**Computed values of Poisson's ratio, shear modulus and mean nearest-neighbour distance for crystals that contain gallium**

I used MACE with MACE-MPA-0+D3(BJ) to calculate the Poisson's ratio, shear modulus and mean nearest-neighbour distance of 9 crystals that contain gallium. The table collects the results.

<table>
<tr><th>crystal</th><th>structure</th><th>Poisson's ratio</th><th>shear modulus (GPa)</th><th>mean nearest-neighbour distance (Å)</th></tr>
<tr><td>GaAlSb2</td><td>P-4m2</td><td>0.30</td><td>26.13</td><td>2.654</td></tr>
<tr><td>AlGa2In5Te3Se5</td><td>Pm</td><td>0.28</td><td>14.06</td><td>2.621</td></tr>
<tr><td>Al2GaIn4P7</td><td>R3m</td><td>0.31</td><td>34.94</td><td>2.430</td></tr>
<tr><td>Sc5GaN6</td><td>P-6m2</td><td>0.30</td><td>76.13</td><td>2.114</td></tr>
<tr><td>LaGaO3</td><td>cubic perovskite</td><td>0.28</td><td>101.18</td><td>2.105</td></tr>
<tr><td>ScGa3O6</td><td>R3</td><td>0.32</td><td>77.95</td><td>1.950</td></tr>
<tr><td>Al4Ga4PN7</td><td>Cm</td><td>0.27</td><td>80.64</td><td>1.931</td></tr>
<tr><td>GaAlN2</td><td>Pmn2_1</td><td>0.25</td><td>107.73</td><td>1.909</td></tr>
<tr><td>CaAlGa3O7</td><td>P1</td><td>0.33</td><td>37.03</td><td>1.847</td></tr>
</table>

The shear modulus and the mean nearest-neighbour distance tend to move in opposite directions, with some exceptions. The tendency does not hold for LaGaO3 and CaAlGa3O7. The shear modulus of LaGaO3 is higher (101.18 GPa against 37.03 GPa), but its mean nearest-neighbour distance (2.105 Å) is larger than that of CaAlGa3O7 (1.847 Å). I cannot tell from these calculations whether every crystal listed here can be made. Some are known only on paper.